The mean nearest-neighbour distance and density of 8 crystals that contain boron were calculated with PBE in VASP, and the results are collected in the following table. Unlike the other columns, the mean atomic mass needs no calculation of this kind, since it follows from the formula. The calculations use PBE, which usually gives slightly larger volumes than measured and therefore slightly lower densities. We should add that calculations like these do not establish that all of the crystals can be made. Some of them exist only on paper.

<table>
<tr><th>crystal</th><th>structure</th><th>mean nearest-neighbour distance (Å)</th><th>mean atomic mass (u)</th><th>density (g/cm³)</th></tr>
<tr><td>ReB4</td><td>Immm</td><td>1.8445</td><td>45.9</td><td>8.995</td></tr>
<tr><td>In3B3AsN5</td><td>P3m1</td><td>1.8517</td><td>43.5</td><td>5.852</td></tr>
<tr><td>FeCoB2</td><td>Pmn2_1</td><td>1.9602</td><td>34.1</td><td>7.196</td></tr>
<tr><td>Mn2Co21B6</td><td>Fm-3m</td><td>2.1080</td><td>48.7</td><td>8.307</td></tr>
<tr><td>GaB3Sb4</td><td>Pmm2</td><td>2.3442</td><td>73.6</td><td>5.854</td></tr>
<tr><td>Al2BSb2As</td><td>P3m1</td><td>2.3884</td><td>63.9</td><td>4.403</td></tr>
<tr><td>BaGa2B2</td><td>I4/mmm</td><td>2.4697</td><td>59.7</td><td>5.647</td></tr>
<tr><td>GaInBSb3</td><td>Cm</td><td>2.5191</td><td>93.4</td><td>5.638</td></tr>
</table>

There is a general tendency for the mean nearest-neighbour distance to be smaller in crystals whose density is higher, even if not every pair follows it. One exception is Mn2Co21B6 compared with In3B3AsN5. Its density of 8.307 g/cm³ exceeds the 5.852 g/cm³ of In3B3AsN5, while its mean nearest-neighbour distance of 2.1080 Å is larger than the 1.8517 Å of In3B3AsN5. For the 3 crystals that contain antimony, the density averages 5.298 g/cm³, whereas the remaining crystals have a mean of 7.199 g/cm³. Although the density of In3B3AsN5 (5.852 g/cm³) is close to that of GaB3Sb4 (5.854 g/cm³), the two crystals differ clearly in mean nearest-neighbour distance, with 1.8517 Å and 2.3442 Å.